## Table of mean nearest-neighbour distance, density and formation energy for crystals that contain antimony

For each of 11 crystals that contain antimony, the table gives mean nearest-neighbour distance, density and formation energy. Values are results of PET-OMAD-S calculations carried out with UPET 0.3.1.

| crystal | structure | mean nearest-neighbour distance (Å) | density (g/cm³) | formation energy (eV/atom) |
|---|---|---|---|---|
| Cs3Sb2Cl9 | P321 | 2.8247 | 3.5 | -1.472 |
| Al5Sb4As | R3m | 2.6001 | 4.2 | -0.159 |
| Ga3InSb2P6 | P-4m2 | 2.4370 | 4.4 | 0.015 |
| Ca2CdSb | Amm2 | 3.0878 | 4.5 | -0.709 |
| In6SbAsP4 | C222 | 2.5843 | 5.1 | -0.159 |
| Cd4Sb2Se | P-6m2 | 2.7183 | 5.5 | -0.023 |
| AlIn3Sb3N | Pmm2 | 2.5431 | 5.7 | 0.116 |
| Ge2Sb2Se5 | Cm | 2.6574 | 5.7 | -0.221 |
| La4Sb3P | Pm-3m | 3.1853 | 6.1 | -1.092 |
| Li2TlSb | Heusler | 3.0079 | 6.7 | -0.431 |
| Cu3SbTe4 | P-43m | 2.6944 | 7.1 | 0.054 |

In general, the formation energy is lower where the mean nearest-neighbour distance is larger. The relation is a tendency, not a rule. A counterexample is Cu3SbTe4 against In6SbAsP4: its mean nearest-neighbour distance is larger (2.6944 Å against 2.5843 Å), but its formation energy of 0.054 eV/atom is higher than the -0.159 eV/atom of In6SbAsP4. In this table the mean nearest-neighbour distance is largest for La4Sb3P and smallest for Ga3InSb2P6, with values of 3.1853 Å and 2.4370 Å.